**Computed elastic constant C44, transverse speed of sound and minimum direct gap for crystals that contain lithium**

The table lists the elastic constant C44, transverse speed of sound and minimum direct gap of 10 crystals that contain lithium, calculated with PBEsol in Quantum ESPRESSO 7.5.

```
crystal                    C44 (GPa)  transverse speed of sound (km/s)  minimum direct gap (eV)
Li2SbPO6 (R-3)                   144                               4.9                     2.39
LiSrH3 (cubic perovskite)         49                               4.1                     2.68
LiInS2 (R-3m)                     29                               2.9                     1.80
Li2MoO4 (spinel)                  49                               3.1                     3.97
LiAlO2 (I4_1/amd)                165                               6.2                     6.25
Ba2LiBrO6 (Fm-3m)                 68                               2.9                     0.49
Li3P (Fm-3m)                      67                               4.9                     3.39
LiBiO3 (R3c)                      79                               3.0                     0.86
LiBeSb (P4/nmm)                   24                               2.3                     0.84
LiAgTe (half-Heusler)             21                               1.6                     0.68
```

Ranking the crystals by transverse speed of sound and by minimum direct gap gives broadly similar orders, with a higher transverse speed of sound usually meaning a larger minimum direct gap. Counter to this tendency, the minimum direct gap of Li2SbPO6 (2.39 eV) is smaller than that of Li2MoO4 (3.97 eV), even though the transverse speed of sound of Li2SbPO6 is higher (4.9 km/s vs 3.1 km/s). The highest transverse speed of sound belongs to LiAlO2 (6.2 km/s), the lowest to LiAgTe (1.6 km/s).